### Crystals of the WC type: formation energy, density and lattice parameter a

Below are the formation energy, density and lattice parameter a for 14 crystals of the WC type, calculated with PBE as implemented in SIESTA 5.4.2.

```
crystal,formation energy (eV/atom),density (g/cm³),a (Å)
FeCo,0.1050,8.3,2.50
LiIr,-0.2117,12.4,2.67
CuIr,0.1268,15.7,2.68
TiCu,0.1177,6.4,2.70
CoAg,0.4859,9.5,2.71
NiAg,0.3239,9.5,2.74
AgIr,0.3909,15.6,2.76
NbCu,0.2470,8.4,2.76
WN,-0.2730,15.8,2.88
MgTi,0.2157,3.1,2.92
AlAg,-0.0606,6.5,2.98
ScN,-1.6733,4.1,3.11
InN,0.5154,7.7,3.29
AlP,-0.1625,2.8,3.58
```

The formation energy does not follow the density in any clear way in this set.